This table gives calculated values of the mean nearest-neighbour distance, density, minimum optical phonon frequency and density of states near the Fermi level for 13 crystals that contain phosphorus. The calculations used PBEsol as implemented in SIESTA.

```
crystal            mean nearest-neighbour distance (Å)  density (g/cm³)  min. optical phonon at Γ (cm⁻¹)  DOS within 0.2 eV of the Fermi level (states/eV per atom)
TlSbPBr (R3m)                                    2.900            6.483                            47.85                                                       0.11
InP (I4/mcm)                                     2.739            5.896                          -154.57                                                       0.55
SrCuP (P6_3/mmc)                                 2.625            4.981                           104.05                                                       0.10
ZrPtP2 (P4/nmm)                                  2.616            9.140                           -85.03                                                       0.48
AuAsPI (Pmm2)                                    2.572            7.624                            24.68                                                       0.46
Li2GaPTe (P4/mmm)                                2.558            4.025                            34.06                                                       0.26
LiAlPbP2 (Pmmm)                                  2.556            4.253                           -25.43                                                       0.40
TaP (NiAs type)                                  2.518           11.420                           148.84                                                       0.35
GaSb2P3 (I-4m2)                                  2.518            4.470                           -39.34                                                       0.26
CaPd2P2 (I4/mmm)                                 2.474            6.384                            85.26                                                       0.35
ZnCu2P2 (I4/mmm)                                 2.382            5.970                           -66.85                                                       0.30
Ga2PN (P4/mmm)                                   2.371            5.694                          -231.75                                                       0.44
MoP2 (Cmc2_1)                                    2.272            6.029                           215.33                                                       0.17
```

As a rule, a higher minimum optical phonon frequency goes with a lower density of states near the Fermi level, though the pattern is not strict. The trend does not hold everywhere. Compared with ZnCu2P2, AuAsPI has a higher minimum optical phonon frequency (24.68 cm⁻¹ against -66.85 cm⁻¹), but its density of states near the Fermi level is higher (0.46 states/eV per atom against 0.30 states/eV per atom). The minimum optical phonon frequency ranges from -231.75 cm⁻¹ for Ga2PN to 215.33 cm⁻¹ for MoP2. Grouping the table shows a mean minimum optical phonon frequency of -79.01 cm⁻¹ among the 3 crystals that contain gallium and of 29.41 cm⁻¹ among the remainder.

A negative entry in the phonon table should be read as an imaginary frequency. Such a frequency means that this form of the structure is not stable.